# Calculated band gaps for crystals of space group R-3c that contain oxygen

Below you will find band gaps of 10 crystals of space group R-3c that contain oxygen. The numbers come from WC calculations run in FLEUR MaX-R8.1. All structures used here come from an earlier relaxation with PBE. Unlike the other columns, mean atomic mass follows from the chemical formula alone.

\begin{tabular}{lrr}
\hline
crystal & band gap (eV) & mean atomic mass (u) \\
\hline
Y2O3 & 4.38 & 45.2 \\
LaAlO3 & 3.95 & 42.8 \\
LiBiO3 & 0.54 & 52.8 \\
LiNbO3 & 2.47 & 29.6 \\
Bi2O3 & 2.10 & 93.2 \\
Sc2O3 & 4.13 & 27.6 \\
Tl2O3 & 0.00 & 91.4 \\
LaGaO3 & 3.25 & 51.3 \\
Al2O3 & 5.78 & 20.4 \\
Lu2O3 & 3.95 & 79.6 \\
\hline
\end{tabular}

For band gap, the range runs from 0.00 eV for Tl2O3 up to 5.78 eV for Al2O3. In most cases a higher mean atomic mass goes along with a smaller band gap. Lu2O3 goes against this: its mean atomic mass is higher than that of LiNbO3 (79.6 u against 29.6 u), yet its band gap is larger (3.95 eV against 2.47 eV).